For 8 zinc-doped crystals that contain sulfur I computed change in volume per atom and distance to the site's neighbours at the Stillinger-Weber level in LAMMPS 22 Jul 2025. The table gives the values.

```
crystal	crystal structure	defect	change in volume (%)	mean distance to neighbours (Å)
Cd4Se3S	R3m	Zn-doped, cell of 32 atoms	-1.30	2.4636
Cd2SeS	P3m1	Zn-doped, cell of 32 atoms	-1.22	2.4632
CdHgSeS	R3m	Zn-doped, cell of 28 atoms	-1.34	2.4510
Cd6SeS5	Cm	Zn-doped, cell of 36 atoms	-1.11	2.4346
CdS	wurtzite	Zn-doped, cell of 36 atoms	-1.17	2.4023
Cd3HgS4	P-43m	Zn-doped, cell of 32 atoms	-1.42	2.3989
CdHgS2	Pna2_1	Zn-doped, cell of 32 atoms	-1.37	2.3967
Cd2HgS3	P3m1	Zn-doped, cell of 36 atoms	-1.28	2.3882
```

The largest distance to the site's neighbours in the table belongs to Zn-doped Cd4Se3S (2.4636 Å), the smallest to Zn-doped Cd2HgS3 (2.3882 Å). In this table, knowing the change in volume per atom of a crystal tells me little about its distance to the site's neighbours.